We calculated the effective hole mass and band gap of 9 crystals that contain oxygen. The method was LDA, and the program was SIESTA 5.4.2. The results are in the table. We did not relax the structures here. That had been done earlier with PBEsol. The mean atomic mass in the table followed directly from each formula.

| crystal | mean atomic mass (u) | hole mass (mₑ) | band gap (eV) |
|---|---|---|---|
| ZrHfPb2O6 (Pm) | 78.01 | 0.573 | 2.57 |
| HfTi2O6 (P-3m1) | 41.14 | 0.646 | 1.46 |
| Ba2SrZr2Nb2O12 (R-3m) | 48.55 | 1.314 | 2.02 |
| LiNbO3 (C2/m) | 29.57 | 1.458 | 3.56 |
| Mg4Ta2O9 (P321) | 40.21 | 1.542 | 1.07 |
| HfSnO4 (Pmmm) | 60.20 | 1.675 | 1.71 |
| NaLiTaNbO6 (C2) | 39.98 | 1.832 | 3.83 |
| HfTiO4 (Pmmm) | 48.39 | 2.099 | 1.81 |
| ZnCr2O4 (I4_1/amd) | 33.34 | 2.241 | 1.07 |

In these crystals, the band gap did not follow the effective hole mass in any clear way. The mean band gap was 3.14 eV for the 3 crystals that contain niobium. It was 1.61 eV for all other crystals.